### Computed density and mean nearest-neighbour distance for a set of crystals of four elements

For 11 crystals of four elements I computed the density and mean nearest-neighbour distance with PBE in VASP. The table gives the results. Unlike the other columns, the mean atomic mass follows directly from the formula.

| crystal | density (g/cm³) | mean atomic mass (u) | mean nearest-neighbour distance (Å) |
|---|---|---|---|
| ZnTl2I3Cl (P2_1) | 5.033 | 127 | 2.723 |
| BaHg2TeC (P3m1) | 8.169 | 136 | 2.658 |
| Sr2AlIn3S8 (Pm) | 3.639 | 57 | 2.490 |
| NiPdPt2Ge4 (P2_1) | 10.904 | 106 | 2.469 |
| Ga2In3As3N2 (Cm) | 5.808 | 74 | 2.239 |
| HfTa4WC6 (P3m1) | 14.197 | 97 | 2.232 |
| HfTaNb4N6 (P3m1) | 10.322 | 68 | 2.210 |
| Ba2TaPO6 (Fm-3m) | 6.858 | 58 | 2.207 |
| BaSr2Ta3O9 (Cmmm) | 8.130 | 67 | 2.203 |
| Ni3GeS4O (P-6m2) | 4.664 | 44 | 2.200 |
| Lu2TaNbO8 (P2) | 8.338 | 63 | 1.975 |

Of all entries, ZnTl2I3Cl shows the largest mean nearest-neighbour distance, at 2.723 Å, while the smallest mean nearest-neighbour distance belongs to Lu2TaNbO8, at 1.975 Å. The mean atomic mass and the mean nearest-neighbour distance tend to go together: a higher mean atomic mass mostly comes with a larger mean nearest-neighbour distance. An exception to this tendency: HfTaNb4N6 has a mean atomic mass of 68 u, above the 57 u of Sr2AlIn3S8, but its mean nearest-neighbour distance (2.210 Å) is smaller than that of Sr2AlIn3S8 (2.490 Å). Volumes from PBE are usually a little larger than measured, and the densities a little lower as a result.